Calculated values of density of states near the Fermi level and mean nearest-neighbour distance are given for 11 crystals that contain carbon. The calculations used HSE06 in the unnamed plane-wave code. The mean atomic mass column follows directly from each formula and was not calculated.

| crystal | structure | DOS within 0.2 eV of the Fermi level (states/eV per atom) | mean atomic mass (u) | mean nearest-neighbour distance (Å) |
|---|---|---|---|---|
| TiC | WC type | 0.11 | 29.9 | 2.200 |
| VW3CN3 | P3m1 | 0.37 | 82.1 | 2.140 |
| Nb2MoCN2 | I4/mmm | 0.36 | 53.6 | 2.121 |
| Nb3C2 | P-3m1 | 0.37 | 60.5 | 2.159 |
| Sn7C | P-43m | 0.18 | 105.4 | 2.498 |
| MoC | P6_3/mmc | 0.27 | 54.0 | 2.177 |
| ZrHf3C4 | Cmmm | 0.10 | 84.3 | 2.323 |
| Sc2GaC | P6_3/mmc | 0.33 | 42.9 | 2.475 |
| Hf4C3O | Cmmm | 0.18 | 95.7 | 2.280 |
| Mo2C | Pnnm | 0.46 | 68.0 | 2.085 |
| Ta2C | R-3m | 0.46 | 124.6 | 2.171 |

On the whole, the mean nearest-neighbour distance falls as the density of states near the Fermi level rises. Sc2GaC and TiC run against this: Sc2GaC has the higher density of states near the Fermi level (0.33 states/eV per atom against 0.11 states/eV per atom), yet its mean nearest-neighbour distance is larger, 2.475 Å against 2.200 Å.